# Calculated formation energy, density and mean nearest-neighbour distance for crystals that contain copper

Below are the formation energy, density and mean nearest-neighbour distance of 12 crystals that contain copper. Each value was computed with MACE-MPA-0 in MACE 0.3.16.

```
crystal     structure  formation energy (eV/atom)  density (g/cm³)  mean nearest-neighbour distance (Å)
AlCuO2         Pna2_1                     −2.0182              4.5                                1.862
Ba2CuSb2O6     I4/mmm                     −1.6596              5.9                                2.198
AlCuO2           P4mm                     −1.4501              4.4                                1.916
Gd2CuS4        I4/mmm                     −1.3516              5.9                                2.487
InCu3O2            P2                     −0.5218              6.0                                1.942
KCu2AuO2         Imm2                     −0.4763              5.7                                2.066
Al3Cu3Rh2       P-6m2                     −0.3853              6.8                                2.476
Mg2Cu          P6_222                     −0.1078              3.4                                2.702
ZnNiCu2        P4/mmm                     −0.1072              8.6                                2.538
ZnNi2Cu       Heusler                     −0.0984              8.7                                2.482
Cu3Pt           P-6m2                     −0.0575             12.1                                2.580
NiCu6            C2/m                      0.0028              8.8                                2.538
```

The density ranges from 3.4 g/cm³ for Mg2Cu to 12.1 g/cm³ for Cu3Pt. Crystals with a higher formation energy tend to have a higher density. The tendency does not hold for Mg2Cu and Ba2CuSb2O6. The formation energy of Mg2Cu, −0.1078 eV/atom, is higher than that of Ba2CuSb2O6, −1.6596 eV/atom, but its density, 3.4 g/cm³, is lower than the 5.9 g/cm³ of Ba2CuSb2O6. The 3 crystals that contain nickel have a mean density of 8.7 g/cm³. For the others the mean is 6.1 g/cm³.